## On the mean nearest-neighbour distance, minimum direct gap and lattice parameter b of crystals of space group P1 that contain nitrogen

Set out below are the mean nearest-neighbour distance, minimum direct gap and lattice parameter b of 6 crystals of space group P1 that contain nitrogen. Every value was calculated with SIESTA 5.4.2, using PBE.

```
crystal	mean nearest-neighbour distance (Å)	minimum direct gap (eV)	b (Å)
Mg3ZnSi2Ge2N8	1.87	3.10	5.438
Mg4Zr2SiSnN8	1.99	2.58	5.940
Mg4Hf2SiSnN8	1.99	2.59	5.909
Mg3CdSi2Ge2N8	1.89	2.63	5.499
Mg4SiGe2SnN8	1.92	2.34	5.623
Mg3Si2Ge2SnN8	1.90	1.78	5.506
```

The lattice parameter b is largest for Mg4Zr2SiSnN8, with 5.940 Å, and smallest for Mg3ZnSi2Ge2N8, with 5.438 Å. A larger mean nearest-neighbour distance tends to accompany a larger lattice parameter b in this table.